Net spin moment per atom and formation energy of crystals that contain fluorine

The table below lists the net spin moment per atom and formation energy of 7 crystals that contain fluorine, all calculated with PBE+U in VASP. The calculations cannot confirm that all of these crystals can be produced, and some of them have so far existed only on paper.

```
crystal     structure  net moment per atom (μB)  formation energy (eV/atom)
NaLi2MnF6      P2_1/c                     0.400                      -3.009
Na2CaCoF7        Ima2                     0.364                      -3.041
Ni3SbF12        Im-3m                     0.312                      -2.272
K4Mn3CdF12       Cmmm                     0.250                      -2.946
LiScNiF6         P321                     0.222                      -3.377
AlTlNiF6        P-31c                     0.222                      -2.814
KMnNiF6          Imma                     0.222                      -2.722
```

The formation energy does not follow the net spin moment per atom in any recognisable pattern across this set. Splitting the table helps here: the 4 crystals that contain nickel reach a mean net spin moment per atom of 0.244 μB, and the remaining ones 0.338 μB.